## Crystals of two elements, calculated density, maximum zone-centre phonon frequency without LO shift, elastic constant C12 and shear modulus

The table lists density, maximum zone-centre phonon frequency without LO shift, elastic constant C12 and shear modulus for 13 crystals of two elements. All values were calculated at the MACE-MPA-0 level with MACE.

```json
[
  {"crystal": "CaB6 (Pm-3m)", "density (g/cm³)": 2.47, "max. phonon at Γ, no LO shift (cm⁻¹)": 1257, "C12 (GPa)": 51.46, "shear modulus (GPa)": 57},
  {"crystal": "Sc4O (Pm-3m)", "density (g/cm³)": 3.42, "max. phonon at Γ, no LO shift (cm⁻¹)": 302, "C12 (GPa)": 59.42, "shear modulus (GPa)": 45},
  {"crystal": "Si2Sn3 (R3m)", "density (g/cm³)": 4.76, "max. phonon at Γ, no LO shift (cm⁻¹)": 365, "C12 (GPa)": 45.79, "shear modulus (GPa)": 18},
  {"crystal": "Al2Mo (P6/mmm)", "density (g/cm³)": 5.52, "max. phonon at Γ, no LO shift (cm⁻¹)": 376, "C12 (GPa)": 157.96, "shear modulus (GPa)": 56},
  {"crystal": "AlPd (CsCl type)", "density (g/cm³)": 7.72, "max. phonon at Γ, no LO shift (cm⁻¹)": 210, "C12 (GPa)": 139.50, "shear modulus (GPa)": 41},
  {"crystal": "Fe3Co2 (I4/mmm)", "density (g/cm³)": 8.09, "max. phonon at Γ, no LO shift (cm⁻¹)": 256, "C12 (GPa)": 161.40, "shear modulus (GPa)": 106},
  {"crystal": "ZnNi (CsCl type)", "density (g/cm³)": 8.53, "max. phonon at Γ, no LO shift (cm⁻¹)": 214, "C12 (GPa)": 135.69, "shear modulus (GPa)": 38},
  {"crystal": "PtGe4 (P4/nbm)", "density (g/cm³)": 8.66, "max. phonon at Γ, no LO shift (cm⁻¹)": 168, "C12 (GPa)": 59.84, "shear modulus (GPa)": 23},
  {"crystal": "Cu3Ag (Cu3Au type)", "density (g/cm³)": 9.13, "max. phonon at Γ, no LO shift (cm⁻¹)": 207, "C12 (GPa)": 102.92, "shear modulus (GPa)": 42},
  {"crystal": "CoAg (WC type)", "density (g/cm³)": 9.40, "max. phonon at Γ, no LO shift (cm⁻¹)": 189, "C12 (GPa)": 145.43, "shear modulus (GPa)": 47},
  {"crystal": "Ga2Pt (antifluorite)", "density (g/cm³)": 10.25, "max. phonon at Γ, no LO shift (cm⁻¹)": 155, "C12 (GPa)": 82.25, "shear modulus (GPa)": 17},
  {"crystal": "NiRh2 (P-3m1)", "density (g/cm³)": 11.02, "max. phonon at Γ, no LO shift (cm⁻¹)": 248, "C12 (GPa)": 170.03, "shear modulus (GPa)": 121},
  {"crystal": "NbPt3 (Cu3Au type)", "density (g/cm³)": 17.62, "max. phonon at Γ, no LO shift (cm⁻¹)": 146, "C12 (GPa)": 186.64, "shear modulus (GPa)": 76}
]
```

Of all entries, NbPt3 has the highest density, 17.62 g/cm³. CaB6 has the lowest one, 2.47 g/cm³. In this table, the density tends to drop as the maximum zone-centre phonon frequency without LO shift rises. NiRh2 and PtGe4 go against this tendency. NiRh2 has the higher maximum zone-centre phonon frequency without LO shift (248 cm⁻¹ against 168 cm⁻¹), but its density is higher (11.02 g/cm³ against 8.66 g/cm³). The 3 crystals that contain platinum have a mean density of 12.18 g/cm³. The others average 7.01 g/cm³.